## Maximum atomic spin moment and density of states near the Fermi level computed for crystals of space group P-3m1

Calculations with LDA in CP2K gave the maximum atomic spin moment and density of states near the Fermi level of the 6 crystals of space group P-3m1 listed here. Structural relaxation had been carried out earlier with a different method, PBE. The mean atomic mass listed for each crystal followed from its formula and was not computed.

```
crystal  mean atomic mass (u)  max. spin moment of an atom (μB)  DOS within 0.2 eV of the Fermi level (states/eV per atom)
Ti2CrN3                  31.6                             2.385                                                      0.506
Fe5Co                    56.4                             2.520                                                      1.353
Fe2Ni                    56.8                             2.667                                                      1.259
MnCrTe2                  90.5                             4.248                                                      0.609
CrGeTe2                  95.0                             4.073                                                      0.360
VMnBi2                  131.0                             3.927                                                      0.969
```

- The maximum atomic spin moment ranged from 2.385 μB for Ti2CrN3 to 4.248 μB for MnCrTe2.
- The crystals with the higher mean atomic mass generally also had the larger maximum atomic spin moment.
- Compared with MnCrTe2, VMnBi2 had a higher mean atomic mass, 131.0 u against 90.5 u, but a smaller maximum atomic spin moment, 3.927 μB against 4.248 μB, contrary to the tendency.